Results for crystals of space group F-43m: Fermi velocity, lattice parameter a and elastic constant C11

Here we turn to 11 crystals of space group F-43m. Their Fermi velocity, lattice parameter a and elastic constant C11, as listed in the table, come from calculations with PBE performed in the unnamed code.

```
crystal   mean Fermi velocity (×10⁵ m/s)   a (Å)  C11 (GPa)
Mn2CoSi                              1.4  5.6185      290.4
InNiCu2                              8.0  6.0602      125.7
MgZrTlAg                             4.1  6.9741      101.0
Li2InPt                              8.6  6.3831       81.6
MgScTlAg                             6.6  6.9652       81.6
NiCu2Sn                              8.4  6.0701      129.5
Li2GaPt                              8.5  6.0704       99.1
MnAlNiSi                             2.6  5.6778      267.1
Na2CdPb                              6.9  7.5062       28.8
Li2PtSb                              8.1  6.3606       92.7
NiCuAgSn                             8.0  6.2751      124.3
```

Of the crystals listed, Mn2CoSi has the highest elastic constant C11, at 290.4 GPa, and Na2CdPb the lowest, at 28.8 GPa. Where the elastic constant C11 is higher, the lattice parameter a is usually smaller. The tendency is not without exceptions. Thus MgZrTlAg has a higher elastic constant C11 than Li2InPt (101.0 GPa against 81.6 GPa), yet its lattice parameter a is larger: 6.9741 Å compared with 6.3831 Å.